For each of the 6 films that contain tin below, the density of states near the Fermi level and work function were calculated with revPBE, using GPAW 26.7.0. Structural relaxation was carried out separately, with PBE, before these values were calculated.

```
crystal	crystal structure	film	DOS within 0.2 eV of the Fermi level (states/eV per atom)	work function (eV)
Si3GeSn2C4(11-20)	P3m1	5.2 Å	0.27	4.47
MgSnBi2(11-20)	R3m	7.3 Å	0.66	4.26
SnP(001)	rock salt	5.6 Å	0.35	4.46
AuSn4(001)	–	10 Å, Sn at the surface	0.47	4.21
Au3Sn8Pb4(001)	–	10 Å, Pb at the surface	0.50	3.78
Na2Fe2SnAs(100)	–	8 Å, Sn at the surface	0.86	3.39
```

The density of states near the Fermi level and the work function tend to move in opposite directions across the table. MgSnBi2(11-20) and AuSn4(001) run against this trend. The work function of MgSnBi2(11-20) is larger (4.26 eV versus 4.21 eV), while its density of states near the Fermi level is higher (0.66 states/eV per atom versus 0.47 states/eV per atom).